# Computed formation energy and volume per atom of crystals of space group Pmmm that contain antimony

The table lists 9 crystals of space group Pmmm that contain antimony with their formation energy and volume per atom. We calculated these values with PBE, using VASP 6.6.1.

```
crystal     formation energy (eV/atom)  volume per atom (Å³)
CsNaCd8Sb6                      -0.140                 32.03
CdSb                             0.105                 27.36
AlIn3Sb3As                       0.012                 26.50
ZnTlCuSb2                        0.154                 25.87
ZnInCuSb2                        0.177                 23.67
Cd3SbN                           0.357                 22.26
ZnAlCuSb2                        0.224                 21.95
Ti4Al2BiSb                      -0.182                 18.43
KNaNbSbO6                       -2.035                 12.72
```

CsNaCd8Sb6 has the largest volume per atom in the table, at 32.03 Å³. KNaNbSbO6 has the smallest, at 12.72 Å³. No systematic dependence of the volume per atom on the formation energy appears in these data. The mean volume per atom is 27.22 Å³ over the 3 crystals that contain cadmium. It is 21.52 Å³ over the remaining crystals.